The following table gathers calculated values of the band gap and ionisation energy for 16 single layers. All of them come from HSE06@PBE calculations carried out in GPAW. The geometries used here come from an earlier relaxation with r2SCAN.

| crystal | band gap (eV) | ionisation energy (eV) |
|---|---|---|
| ZrI2 | 0.85 | 4.20 |
| ZrBr2 | 1.14 | 4.48 |
| ZrCl2 | 1.15 | 4.70 |
| Zr3PtSeS7 | 1.55 | 6.70 |
| Sb | 1.74 | 5.12 |
| ZrTe2I2 | 1.85 | 5.67 |
| WMo2Se6 | 1.92 | 5.38 |
| PdS2 | 2.06 | 6.26 |
| W2MoSe2S4 | 2.12 | 5.70 |
| W2SeS3 | 2.23 | 5.71 |
| GeP | 2.36 | 6.05 |
| Al6Se5S | 2.70 | 6.31 |
| Zn3Si2PbCl18 | 2.70 | 8.63 |
| PbBr2 | 3.54 | 7.56 |
| BiCl3 | 4.29 | 8.37 |
| SbAsO4 | 5.13 | 7.55 |

Crystals with a higher ionisation energy mostly show a larger band gap too, even if a few do not follow this pattern. A counterexample is provided by Zr3PtSeS7 and W2MoSe2S4. With an ionisation energy of 6.70 eV, Zr3PtSeS7 lies above W2MoSe2S4 at 5.70 eV, but its band gap, at 1.55 eV, is smaller than the 2.12 eV found for W2MoSe2S4. The pair of Zn3Si2PbCl18 and SbAsO4 also runs against the trend. The ionisation energy of Zn3Si2PbCl18 is higher, at 8.63 eV compared with 7.55 eV for SbAsO4, but its band gap of 2.70 eV is smaller than the 5.13 eV found for SbAsO4. If we separate out the 5 crystals that contain zirconium, their mean band gap comes to 1.31 eV, while the rest average 2.80 eV. In this set, no crystal exceeds SbAsO4 in band gap (5.13 eV), and none falls below ZrI2 (0.85 eV).